The table that follows gives calculated values of distance to the site's neighbours and change in volume per atom for 10 point defects in crystals that contain zinc. All calculations were run in MACE with MACE-MPA-0.

\begin{tabular}{lrrrr}
\hline
crystal & crystal structure & defect & mean distance to neighbours (Å) & change in volume (\%) \\
\hline
Zn2TeSe & P-4m2 & As-doped, cell of 32 atoms & 2.43 & -1.26 \\
ZnSnO3 & P2/c & 25\% Al & 2.01 & -4.80 \\
Zn3Ga2Se6 & R3 & S-doped, cell of 33 atoms & 2.41 & -0.99 \\
ZnTe & wurtzite & P-doped, cell of 36 atoms & 2.82 & 0.52 \\
Li2ZnCdP2 & R3m & 25\% Bi & 2.99 & 3.05 \\
ZnSnP2 & I-42d & Cr-doped, cell of 32 atoms & 2.32 & -1.78 \\
BaZnSbF & P4/nmm & In-doped, cell of 32 atoms & 2.90 & 1.00 \\
Zn5TeSe2S2 & Imm2 & Sb-doped, cell of 30 atoms & 2.58 & 1.74 \\
ScZnInO4 & R3m & 25\% Li & 2.10 & -0.08 \\
Zn3CdO4 & Pm & Ga-doped, cell of 32 atoms & 1.89 & 0.31 \\
\hline
\end{tabular}

Where the change in volume per atom is larger, the distance to the site's neighbours is usually larger too. Counter to this trend, the change in volume per atom of Ga-doped Zn3CdO4 (0.31 %) is larger than that of As-doped Zn2TeSe (-1.26 %), and yet the distance to the site's neighbours of Ga-doped Zn3CdO4 (1.89 Å) is smaller than that of As-doped Zn2TeSe (2.43 Å).